For 14 crystals of space group Fm-3m, the table gives the density and volume per atom as calculated with PBE in VASP. Mean atomic masses are obtained from the formulas alone and are not results of the calculations. As PBE usually overestimates volumes slightly, the calculated densities tend to be slightly too low.

| crystal | density (g/cm³) | mean atomic mass (u) | volume per atom (Å³) |
|---|---|---|---|
| Lu3Au | 12.1 | 180.47 | 24.78 |
| Bi3F | 10.2 | 161.48 | 26.38 |
| PdSb3 | 8.2 | 117.93 | 23.87 |
| In7O | 4.3 | 102.47 | 39.31 |
| RuMo3 | 10.5 | 97.23 | 15.40 |
| Ge3I | 6.1 | 86.20 | 23.35 |
| HgS3 | 6.7 | 74.19 | 18.44 |
| NaSe7 | 5.8 | 71.97 | 20.78 |
| Al3Pt | 7.4 | 69.01 | 15.51 |
| Zn | 6.3 | 65.38 | 17.35 |
| Ga2PtF6 | 6.0 | 49.83 | 13.78 |
| ZnS7 | 3.6 | 36.23 | 16.65 |
| Be7Hg | 5.4 | 32.96 | 10.06 |
| Ga2H3 | 4.2 | 28.49 | 11.19 |

In7O has the largest volume per atom in the table (39.31 Å³), and Be7Hg has the smallest volume per atom (10.06 Å³). The crystals with a higher mean atomic mass mostly also have a larger volume per atom. Against this tendency, RuMo3 has a higher mean atomic mass than NaSe7 (97.23 u and 71.97 u) and still a smaller volume per atom (15.40 Å³ and 20.78 Å³).